**Results for single layers: band gap and ionisation energy**

Listed here are band gap and ionisation energy for 13 single layers. The values were obtained from calculations with PBE in VASP 6.6.1. Structural relaxation had been carried out separately, with LDA, prior to these calculations.

```
crystal,band gap (eV),ionisation energy (eV)
GeS,0.55,4.906
WMoSe4,1.59,5.181
FePS4,0.35,5.262
Hf3Se5S,0.50,5.447
W3MoSe2S6,1.83,5.531
WMoSeS3,1.79,5.586
WMo3Se2S6,1.81,5.645
ZrSeS,0.54,5.684
WMoS4,1.87,5.770
LiAlI4,1.57,5.771
LiGaI4,0.77,5.860
Sn2Se3S,0.81,6.017
SnSeS,0.90,6.070
```

No consistent tendency links the band gap to the ionisation energy among the listed crystals. A similar ionisation energy, 5.645 eV for WMo3Se2S6 and 5.684 eV for ZrSeS, is accompanied by a clearly different band gap: 1.81 eV and 0.54 eV respectively.